## Table of crystals that contain nitrogen with formation energy and bulk modulus

For 14 crystals that contain nitrogen I ran MACE-MPA-0 calculations in MACE. The table gives the resulting formation energy and bulk modulus.

| crystal | formation energy (eV/atom) | bulk modulus (GPa) |
|---|---|---|
| VCrMo2N4 (P-6m2) | −0.56 | 381.4 |
| TaNb2CN2 (P-6m2) | −0.73 | 326.9 |
| Nb4CN3 (Pm-3m) | −0.81 | 318.8 |
| TiTa2NbN4 (P3m1) | −1.27 | 309.2 |
| Hf5NbC2N4 (P-3m1) | −1.48 | 279.8 |
| TiVCo6N2 (Fm-3m) | −0.11 | 239.3 |
| TiCrN2 (P4/mmm) | −1.08 | 209.6 |
| YScN2 (I4_1/amd) | −1.79 | 187.1 |
| Sc5Al2N7 (I-4m2) | −1.54 | 152.9 |
| InAlN2 (P3m1) | −0.60 | 146.1 |
| Hf5GeN8 (Pm) | −1.33 | 97.0 |
| AlGaPN (P3m1) | −0.50 | 95.4 |
| Al2Ga3As4N (R3m) | −0.26 | 72.6 |
| Ga5AsP2N2 (Cm) | −0.25 | 68.5 |

TiVCo6N2 has the highest formation energy in the table, −0.11 eV/atom. YScN2 has the lowest, −1.79 eV/atom. Sorting by formation energy gives no clear order in the bulk modulus. 3 crystals contain gallium. Their formation energy averages −0.34 eV/atom, against −1.03 eV/atom for the remaining ones.